A table of distance to the site's neighbours and change in volume per atom for point defects in crystals that contain lanthanum

In the following table, 6 point defects in crystals that contain lanthanum are compared by their distance to the site's neighbours and change in volume per atom, each value calculated with r2SCAN in VASP 6.6.1.

<table>
<tr><th>crystal</th><th>crystal structure</th><th>defect</th><th>mean distance to neighbours (Å)</th><th>change in volume (%)</th></tr>
<tr><td>LiLa2FeO6</td><td>R-3</td><td>Co-doped, cell of 40 atoms</td><td>1.84</td><td>-0.23</td></tr>
<tr><td>LaNbSi2O8</td><td>I-4m2</td><td>Al-doped, cell of 48 atoms</td><td>1.79</td><td>0.41</td></tr>
<tr><td>LaGa2Pt3</td><td>P6/mmm</td><td>16.7% Al</td><td>2.55</td><td>-0.14</td></tr>
<tr><td>LaNi2P2</td><td>I4/mmm</td><td>25% S</td><td>2.46</td><td>4.96</td></tr>
<tr><td>LaTeCl</td><td>Pnma</td><td>25% Br</td><td>3.58</td><td>-1.43</td></tr>
<tr><td>La3Al11</td><td>Immm</td><td>16.7% Hf</td><td>3.34</td><td>-3.11</td></tr>
</table>

On the whole, a larger distance to the site's neighbours goes with a smaller change in volume per atom in this table. LaGa2Pt3 with 16.7% Al and Co-doped LiLa2FeO6 run against this tendency: the distance to the site's neighbours of LaGa2Pt3 with 16.7% Al is larger (2.55 Å against 1.84 Å), yet its change in volume per atom is larger (-0.14 % against -0.23 %).